## Calculated longitudinal speed of sound and Young's modulus for crystals that contain scandium

The table lists longitudinal speed of sound and Young's modulus for 14 crystals that contain scandium, calculated at the PET-OMAD-S level with UPET. Values of mean atomic mass come from the chemical formula rather than from the calculations.

| crystal | structure | mean atomic mass (u) | longitudinal speed of sound (km/s) | Young's modulus (GPa) |
|---|---|---|---|---|
| Sc2BiSb | P4/mmm | 105 | 4.096 | 92.22 |
| Sc3Ni2Pt | P-3m1 | 75 | 4.848 | 124.11 |
| Li3ScPd4 | Im-3m | 61 | 4.292 | 88.36 |
| Sc4Se3N | Pm-3m | 54 | 6.005 | 150.42 |
| YSc2In3N6 | Imm2 | 51 | 6.885 | 268.15 |
| ScGaIn2N4 | R-3m | 50 | 6.578 | 244.37 |
| LaSc3P4 | Pm-3m | 50 | 5.626 | 103.24 |
| ScInN2 | Pmmn | 47 | 6.963 | 265.78 |
| Y2Sc2InN5 | C2/m | 45 | 7.359 | 275.65 |
| Y2Sc2GaN5 | C2/m | 41 | 7.370 | 251.55 |
| NaScZn4N4 | P2/m | 39 | 6.378 | 196.42 |
| Sc4GaInN6 | C2/m | 37 | 8.080 | 302.96 |
| ScVO4 | Cmcm | 27 | 6.524 | 117.44 |
| ScAl2N3 | I-4m2 | 23 | 8.976 | 187.82 |

Sc4GaInN6 has the highest Young's modulus in the table (302.96 GPa), and Li3ScPd4 has the lowest Young's modulus (88.36 GPa). The longitudinal speed of sound tends to follow the Young's modulus: a higher Young's modulus usually comes with a higher longitudinal speed of sound. Compare YSc2In3N6 with ScAl2N3: the Young's modulus is 268.15 GPa against 187.82 GPa, while the longitudinal speed of sound is 6.885 km/s against 8.976 km/s, so the longitudinal speed of sound of YSc2In3N6 is lower despite its higher Young's modulus. Averaged over the 9 crystals that contain nitrogen, the Young's modulus is 238.12 GPa, compared with 105.07 GPa for the rest.